The volume per atom, formation energy and density of crystals that contain copper

The following table gathers calculated volume per atom, formation energy and density for 16 crystals that contain copper. The calculations were performed in CP2K 2026.2 at the PBE+D3 level.

```
crystal     structure  volume per atom (Å³)  formation energy (eV/atom)  density (g/cm³)
CaCu2PbSe4        I-4                  26.9                      -0.551             5.32
CaCu2SnSe4        I-4                  26.0                      -0.586             4.80
La2Cu2Ag       P4/mbm                  23.2                      -0.227             7.33
In2CuAgS4         I-4                  22.7                      -0.581             4.83
GaCuSe2         I-42d                  22.1                      -0.522             5.47
AlCuAsBr          R3m                  21.6                      -0.106             4.71
Cu2SeBr           R3m                  21.6                      -0.230             5.50
CuInS2           P3m1                  21.4                      -0.515             4.71
Cu3SbP2Cl2       Fmm2                  20.4                      -0.107             4.53
Cu3BiP2Cl2       Fmm2                  20.4                      -0.147             5.42
Cu3BiP          P-6m2                  19.9                       0.324             7.19
LaCuO2           R-3m                  18.3                      -2.229             5.32
ZnCuSn2O4        I4mm                  16.5                      -0.917             5.43
CuPS2            Amm2                  15.7                       0.075             4.19
NaInCu2O4        Amm2                  12.1                      -0.922             5.65
ZnCuSn2O6          R3                  11.8                      -1.229             6.49
```

No evident connection between the formation energy and the density emerges from these values. The extremes of density are found in La2Cu2Ag (7.33 g/cm³) and CuPS2 (4.19 g/cm³). A mean density of 4.58 g/cm³ is found for the 3 crystals that contain sulfur, and one of 5.63 g/cm³ for the remaining crystals.